Calculated lattice parameter a, density and formation energy of crystals of space group Pm

The following data cover 7 crystals of space group Pm. Their lattice parameter a, density and formation energy were calculated with PW91, using GPAW 26.7.0. Mean atomic masses are taken from the formulae and do not come from the calculations.

| crystal | a (Å) | density (g/cm³) | formation energy (eV/atom) | mean atomic mass (u) |
|---|---|---|---|---|
| Ga6Sb3AsP2 | 7.238 | 4.9 | −0.2319 | 76.7 |
| Ga5InSb3P3 | 7.279 | 4.9 | −0.2349 | 76.8 |
| Ga5InSb2AsP3 | 7.184 | 4.8 | −0.2706 | 72.9 |
| Ga5InSbAs2P3 | 7.098 | 4.7 | −0.3048 | 69.0 |
| Ga5InAs3P3 | 7.001 | 4.6 | −0.3503 | 65.1 |
| Al4Sb2AsP | 5.880 | 3.7 | −0.3735 | 57.2 |
| LiSbSeS | 5.733 | 4.2 | −0.6483 | 59.9 |

For the 4 crystals that contain indium, the density averages 4.8 g/cm³. The remaining entries average 4.3 g/cm³. The mean atomic masses and densities broadly rise together: crystals with a higher mean atomic mass mostly show a higher density.